The following data cover 9 crystals of two elements. For each, the table gives the density and minimum direct gap, calculated with PBE in the unnamed code.

| crystal | density (g/cm³) | minimum direct gap (eV) |
|---|---|---|
| PtP2 (Pa-3) | 9.0 | 1.49 |
| CaF2 (Pnma) | 3.3 | 7.47 |
| HfSe2 (I-42d) | 5.2 | 2.26 |
| Al2Te3 (P6_1) | 4.4 | 1.53 |
| GeC (P6_3mc) | 5.8 | 3.04 |
| HfO2 (Pbca) | 9.9 | 4.00 |
| NiF2 (rutile) | 4.7 | 1.39 |
| AsF3 (Fm-3m) | 5.4 | 2.61 |
| WO3 (P4/ncc) | 6.8 | 0.79 |

In this table the minimum direct gap and the density show no clear relation to each other. Of the crystals listed, HfO2 has the highest density, at 9.9 g/cm³, and CaF2 has the lowest density, at 3.3 g/cm³. Averaged over the 3 crystals that contain fluorine, the density is 4.5 g/cm³, compared with 6.8 g/cm³ for the rest.